I ran 11 crystals of space group P4/mmm through VASP 6.6.1 at the PBEsol+U level. The table gives their minimum direct gap, mean nearest-neighbour distance and density. The mean atomic mass follows from the formula alone. The calculations don't give it.

```
crystal    minimum direct gap (eV)  mean nearest-neighbour distance (Å)  density (g/cm³)  mean atomic mass (u)
Ba3MgP2O                       0.5                                2.557              3.9                 73.46
Ba3CdP2O                       0.4                                2.548              4.6                 86.05
Ba2TiSnO6                      2.3                                2.183              6.6                 53.72
BaSrTi2O6                      2.5                                2.141              5.5                 41.67
LuScAl2O6                      2.1                                1.963              6.4                 36.99
Ba3ZnP2O                       0.5                                2.466              4.4                 79.33
Ca2TiSnO6                      3.1                                2.113              4.6                 34.27
ScAlBi2O6                      1.2                                2.054              8.3                 58.59
LuAl2BiO6                      3.0                                1.997              8.8                 53.39
TiSnPb2O6                      2.3                                2.145              8.7                 67.70
WMoO6                          0.4                                1.896              5.7                 46.97
```

Ba3MgP2O has the largest mean nearest-neighbour distance, at 2.557 Å. WMoO6 has the smallest, at 1.896 Å. If you sort by mean nearest-neighbour distance, the mean atomic mass mostly rises along with it. A larger mean nearest-neighbour distance tends to mean a higher mean atomic mass. Compare Ca2TiSnO6 with WMoO6. Ca2TiSnO6 has a larger mean nearest-neighbour distance (2.113 Å against 1.896 Å). Its mean atomic mass, though, is lower: 34.27 u against 46.97 u. BaSrTi2O6 and TiSnPb2O6 are close in mean nearest-neighbour distance (2.141 Å, 2.145 Å) but not in mean atomic mass (41.67 u, 67.70 u). The calculations say nothing about whether each crystal can be made. Some of them exist only on paper.